Listed below are 19 crystals of space group Fm-3m, each with its formation energy, minimum optical phonon frequency, Poisson's ratio and Debye temperature, all calculated with PBEsol as implemented in Quantum ESPRESSO 7.5.

```
crystal    formation energy (eV/atom)  min. optical phonon at Γ (cm⁻¹)  Poisson's ratio  elastic Debye temperature (K)
AlRh7                           -0.27                            123.2            0.266                          506.6
AlPt7                           -0.34                             50.1            0.368                          275.0
Ba2MgWSe6                       -1.03                            -59.7            0.373                          183.0
Ba2MgWS6                        -1.30                            -88.0            0.333                          267.8
Ba2NaClO6                       -1.38                            122.1            0.263                          440.6
LiRePb2O6                       -1.56                           -148.4            0.327                          304.3
Ba2SnPbO6                       -2.03                           -119.8            0.247                          431.6
Ag2SiF6                         -2.17                            -92.4            0.406                          186.6
Sr2MgSO6                        -2.31                            129.3            0.222                          669.4
Ca2MgSO6                        -2.31                           -156.4            0.238                          782.2
Ba2TiMnO6                       -2.76                            -90.9            0.236                          607.3
Ca6GeO8                         -2.83                            131.0            0.234                          624.0
Ba2MgWO6                        -2.84                            118.6            0.251                          466.5
Ba2TaGaO6                       -2.84                            127.9            0.273                          477.2
BaCaNb2O6                       -2.89                            -99.0            0.305                          540.1
Sr2VAlO6                        -2.96                            104.2            0.236                          705.0
Sr2TaAlO6                       -3.18                            -55.4            0.242                          598.6
Ba2ZrTiO6                       -3.30                            117.5            0.246                          569.0
BaSrZr2O6                       -3.37                           -145.8            0.254                          554.9
```

The table shows a broad inverse tendency: where the Debye temperature is higher, the Poisson's ratio is usually lower. BaCaNb2O6 departs from this tendency. Its Debye temperature is higher than that of Ba2SnPbO6 (540.1 K against 431.6 K), yet its Poisson's ratio is higher (0.305 against 0.247).

In the phonon frequencies tabulated here, a negative entry denotes an imaginary frequency, which indicates that the structure is not stable in this form.